**A table of density of states near the Fermi level and work function for films that contain nickel**

This table gathers density of states near the Fermi level and work function for 15 films that contain nickel. All of them came from revPBE calculations run in SIESTA 5.4.2. The structures used here had first been relaxed with PBEsol.

```
crystal         crystal structure    film  DOS within 0.2 eV of the Fermi level (states/eV per atom)  work function (eV)
NiSi2(110)               fluorite   7.6 Å                                                      0.256                 4.4
CoNiSi4(101)               P4/mmm  12.3 Å                                                      0.261                 4.8
NiPtSi2(100)               Pmn2_1  14.0 Å                                                      0.350                 4.6
CoNiSiGe(100)                P2_1  13.5 Å                                                      0.529                 4.3
CoNiSi2(001)                 P2_1   4.4 Å                                                      0.546                 4.5
NiSi(001)                    Pnma   5.5 Å                                                      0.578                 4.0
Al2CoNi(010)               Pmc2_1  14.8 Å                                                      0.586                 4.0
MnNi(110)               CsCl type   4.1 Å                                                      0.599                 4.1
Mn2CoNiP2(010)             P2_1/m   3.4 Å                                                      0.658                 4.2
Ni2Si(100)                   Pnma   4.9 Å                                                      0.766                 4.5
MnCoNiPd(110)                Pmm2   4.2 Å                                                      1.040                 4.5
Fe3Ni(111)             Cu3Au type   8.1 Å                                                      1.104                 4.6
NiCu(100)                    C2/m   8.1 Å                                                      1.150                 4.9
CoNiPd(11-20)                P3m1   3.9 Å                                                      1.354                 4.1
CrNi3(100)                 I4/mmm   5.2 Å                                                      1.471                 4.2
```

No crystal in the table exceeded the density of states near the Fermi level of CrNi3(100), which came to 1.471 states/eV per atom, and none fell below the 0.256 states/eV per atom of NiSi2(110). Knowing the density of states near the Fermi level of a crystal here said little about its work function. Averaged over the 7 crystals that contain silicon, the density of states near the Fermi level came to 0.469 states/eV per atom. For the others it was 0.995 states/eV per atom.